Computed values of maximum atomic spin moments for crystals of space group P-6m2 that contain indium

The following values of maximum atomic spin moments were obtained from PBEsol calculations in the unnamed plane-wave code for 8 crystals of space group P-6m2 that contain indium. The column of mean atomic mass requires no calculation, as it is determined by the formula.

```
crystal    max. spin moment of an atom (μB)  mean atomic mass (u)
In2CuSnO6                               0.6                    51
VIn2CS                                  0.4                    65
InNi4                                   0.7                    70
In2CoCu                                 0.9                    88
In3Co4Au                                1.9                    97
Eu6ZnIn                                 7.0                   136
Eu6InAg                                 7.0                   142
Eu6InCd                                 7.0                   142
```

The mean maximum atomic spin moment is 7.0 μB for the 3 crystals that contain europium and 0.9 μB for the others. In most cases, the crystals with a larger maximum atomic spin moment are also those with a higher mean atomic mass. One exception concerns In2CuSnO6 and VIn2CS. The maximum atomic spin moment is larger for In2CuSnO6 (0.6 μB) than for VIn2CS (0.4 μB), while the mean atomic mass of In2CuSnO6, at 51 u, is lower than that of VIn2CS, at 65 u.